For 10 crystals that contain oxygen, the density, minimum direct gap and volume per atom were calculated with PBEsol in VASP 6.6.1 and are given in the table. The formula alone determines the mean atomic mass given in the table.

```
crystal,density (g/cm³),minimum direct gap (eV),volume per atom (Å³),mean atomic mass (u)
ZnSiH2O4 (Pm),4.51,3.52,7.34,19.9
ZrSiO4 (Imm2),2.12,5.00,23.92,30.6
Zn4SiGeO8 (P3m1),5.32,1.88,10.94,35.0
CrSnO5 (Pm),4.91,1.12,12.11,35.8
Mn2SO (P-4m2),4.48,0.77,14.63,39.5
RbScO2 (P6_3/mmc),4.14,1.09,16.30,40.6
LaAlO3 (R-3),5.77,4.20,12.31,42.8
YbLuAl2O6 (P-3m1),7.42,4.01,11.14,49.8
SnO2 (P6_222),3.68,1.99,22.67,50.2
CaTaNO2 (P4/mmm),6.97,0.35,12.73,53.4
```

The largest volume per atom in the table belongs to ZrSiO4 (23.92 Å³), the smallest to ZnSiH2O4 (7.34 Å³). The tendency is clear but not strict: a higher density usually means a smaller volume per atom.

An exception: CaTaNO2, with density 6.97 g/cm³, has a volume per atom of 12.73 Å³, while ZnSiH2O4, with density 4.51 g/cm³, has 7.34 Å³. So CaTaNO2 has the higher density, but its volume per atom is larger. Density is mean atomic mass over volume per atom. For CaTaNO2 the larger volume per atom is outweighed by heavier atoms (53.4 u against 19.9 u), so CaTaNO2 is denser than ZnSiH2O4. Nearly equal density does not mean nearly equal volume per atom. For ZnSiH2O4 and Mn2SO the density is 4.51 g/cm³ and 4.48 g/cm³, the volume per atom 7.34 Å³ and 14.63 Å³.

The list may include crystals that cannot be made. Such calculations do not decide this, and some entries exist only on paper.